**Table of electron affinity and ionisation energy for a set of films that contain tin**

Calculations with PBE in SIESTA 5.4.2 have now been completed for 7 films that contain tin, and the table presents the resulting electron affinity and ionisation energy. Structural relaxation had been carried out in advance with PBEsol, and the resulting geometries were used as given.

\begin{tabular}{lrrrr}
\hline
crystal & crystal structure & film & electron affinity (eV) & ionisation energy (eV) \\
\hline
SnF2(001) & P2\_12\_12\_1 & 16.5 Å & 2.01 & 5.5 \\
SiSn(001) & Pmma & 18.1 Å, H-capped & 3.99 & 4.1 \\
GeSn(0001) & R-3m & 14.1 Å, H-capped & 4.25 & 4.4 \\
Zr3Sn3Se2S10(110) & – & 8 Å, Se at the surface & 5.13 & 5.8 \\
CdSnO3(11-20) & R-3 & 11.0 Å & 5.65 & 6.7 \\
ZnSnO3(001) & C2/m & 7.5 Å & 5.70 & 7.5 \\
GeSnO4(010) & P2\_1/c & 9.8 Å & 6.40 & 7.5 \\
\hline
\end{tabular}

The largest electron affinity in the table belongs to GeSnO4(010) (6.40 eV), the smallest to SnF2(001) (2.01 eV). A higher ionisation energy is, for the most part, accompanied by a larger electron affinity.

One departure from the trend concerns SnF2(001) and SiSn(001). With an ionisation energy of 5.5 eV, SnF2(001) lies above SiSn(001) at 4.1 eV, but its electron affinity, 2.01 eV, is smaller than that of SiSn(001), 3.99 eV. For the 3 entries that contain oxygen, the mean electron affinity amounts to 5.92 eV, as against 3.84 eV for the remainder.